## Computed elastic constant C44, elastic constant C11 and transverse speed of sound of crystals of space group R-3

This table collects calculated elastic constant C44, elastic constant C11 and transverse speed of sound for 9 crystals of space group R-3. The method throughout is SevenNet-l3i5, and the program is SevenNet 0.13.0.

| crystal | C44 (GPa) | C11 (GPa) | transverse speed of sound (km/s) |
|---|---|---|---|
| ZnGeH6 | 15 | 41.47 | 2.18 |
| Al3GaSe6 | 14 | 106.31 | 2.17 |
| Al3GaS6 | 21 | 146.15 | 3.33 |
| La2AlBiO6 | 33 | 222.39 | 2.41 |
| La2YAlO6 | 43 | 248.33 | 2.93 |
| Lu2CdSiO6 | 44 | 268.30 | 2.62 |
| In2CdSiO6 | 49 | 284.13 | 3.15 |
| ScAl3O6 | 74 | 391.59 | 5.39 |
| Al3GaO6 | 77 | 394.70 | 5.04 |

- The transverse speed of sound and the elastic constant C44 tend to go together here. Where the transverse speed of sound is higher, the elastic constant C44 is mostly higher as well.
- One exception is Al3GaS6. Its transverse speed of sound is higher than that of Lu2CdSiO6 (3.33 km/s against 2.62 km/s), yet its elastic constant C44 is lower (21 GPa against 44 GPa).
- Of the crystals listed, 6 contain oxygen. Their mean transverse speed of sound is 3.59 km/s, while that of the others is 2.56 km/s.